### Calculated minimum direct gaps for crystals that contain indium

This entry lists 6 crystals that contain indium together with their minimum direct gaps, which I obtained from HSE06@PBE calculations in GPAW 26.7.0. Before these calculations I relaxed the structures with PBEsol. The mean atomic mass is determined by the formula and is not a computed result.

| crystal | minimum direct gap (eV) | mean atomic mass (u) |
|---|---|---|
| RbInH4 (I-4m2) | 4.400 | 34.1 |
| Al2GaInO6 (P-6m2) | 3.652 | 33.5 |
| NaInCl4 (R-3m) | 3.641 | 46.6 |
| KInSe2 (I4/mcm) | 2.648 | 78.0 |
| Al3In3As4P2 (Cm) | 1.645 | 65.6 |
| Ba2InSbTe5 (Cmc2_1) | 1.412 | 127.7 |

- I see the mean atomic mass and the minimum direct gap moving in opposite directions in most cases: a crystal with a higher mean atomic mass usually has a smaller minimum direct gap.
- RbInH4 does not fit this: its mean atomic mass is higher than that of Al2GaInO6 (34.1 u against 33.5 u), yet its minimum direct gap is larger (4.400 eV against 3.652 eV).
- The largest minimum direct gap here belongs to RbInH4, at 4.400 eV. At the other end is Ba2InSbTe5, with 1.412 eV.